Summary of maximum gap near the Fermi level and maximum atomic spin moment across point defects in crystals that contain indium

You'll find 18 point defects in crystals that contain indium listed below together with their maximum gap near the Fermi level and maximum atomic spin moment, each calculated with PBE using VASP 6.6.1.

| crystal | crystal structure | defect | max. gap near the Fermi level (eV) | max. spin moment of an atom (μB) |
|---|---|---|---|---|
| Sc3InN4 | Pmm2 | Mn-doped, +2% biaxial strain in the (001) plane, cell of 32 atoms | 0.58 | 3.46 |
| VInO4 | P2/c | V vacancy, cell of 23 atoms | 0.82 | 0.75 |
| InHO2 | Pmn2_1 | In vacancy, cell of 31 atoms | 1.76 | 0.56 |
| Al3Ga2InN6 | Cm | Al vacancy (site 2 of 3), cell of 23 atoms | 0.94 | 0.48 |
| Al2GaInN4 | Pm | N interstitial, cell of 33 atoms | 0.53 | 0.43 |
| AlInCdO4 | R3m | In vacancy, cell of 27 atoms | 1.16 | 0.37 |
| GaInS3 | Cm | 25% Cd | 0.31 | 0.34 |
| GaInO3 | Cm | 8.33% N | 0.81 | 0.33 |
| AlGaIn2N4 | I-4 | N interstitial, cell of 33 atoms | 0.94 | 0.33 |
| LaInCu2O4 | C2/m | 12.5% N, +2% biaxial strain in the (001) plane | 0.77 | 0.32 |
| Al2InN3 | Cmc2_1 | 5.56% C | 1.38 | 0.27 |
| ZnAlInO4 | R3m | Zn vacancy, cell of 48 atoms | 1.80 | 0.27 |
| InAlN2 | P3m1 | 6.25% C | 0.42 | 0.26 |
| YAlInN3 | P3m1 | C-doped, cell of 24 atoms | 0.90 | 0.25 |
| AlInO3 | P6_3/mmc | F interstitial, cell of 31 atoms | 2.27 | 0.24 |
| In2SeS | – | 11.1% Sb, sheet | 1.12 | 0.21 |
| InCuO2 | P6_3/mmc | Cu vacancy, cell of 31 atoms | 0.50 | 0.13 |
| MgIn4CdS8 | F-43m | 12.5% Zn | 1.29 | 0.09 |

The F interstitial in AlInO3 has the largest maximum gap near the Fermi level in the table, at 2.27 eV, and GaInS3 with 25% Cd the smallest, at 0.31 eV. The maximum atomic spin moment and the maximum gap near the Fermi level seem to vary quite independently of each other in these crystals.